The following table reports calculated change in volume per atom and density of states near the Fermi level for 12 point defects in crystals that contain tungsten. The calculations were made with PBE+D3(BJ), and VASP was used throughout.

| crystal | crystal structure | defect | change in volume (%) | DOS within 0.4 eV of the Fermi level (states/eV per atom) |
|---|---|---|---|---|
| NbWSe4 | P-6m2 | 25% Cl | -2.71 | 0.70 |
| NbWTe2Se2 | P3m1 | As-doped, cell of 24 atoms | -0.16 | 0.48 |
| NbWTeSe3 | Pm | 16.7% P | -1.32 | 0.42 |
| VWSe4 | P-6m2 | Nb-doped, cell of 24 atoms | 0.55 | 0.42 |
| VWS4 | P-6m2 | 6.25% As | 0.20 | 0.38 |
| NbWS4 | R3m | Ta-doped, cell of 24 atoms | 0.16 | 0.35 |
| NbWSe2S2 | P-6m2 | 12.5% N | -0.64 | 0.35 |
| WMo3Te8 | Pm | 12.5% Sb | -1.20 | 0.34 |
| ZrWSe2S2 | P3m1 | 25% Cl | -0.12 | 0.33 |
| TaWSeS3 | P3m1 | V-doped, cell of 24 atoms | -1.33 | 0.32 |
| TaW2MoSe8 | P3m1 | 12.5% Bi | 2.34 | 0.31 |
| TaW3Te2S6 | P3m1 | Sb-doped, cell of 36 atoms | -0.25 | 0.17 |

The density of states near the Fermi level and the change in volume per atom do not appear to be related in any systematic way here. At the upper end of the range in change in volume per atom stands TaW2MoSe8 with 12.5% Bi, with 2.34 %. At the lower end stands NbWSe4 with 25% Cl, with -2.71 %.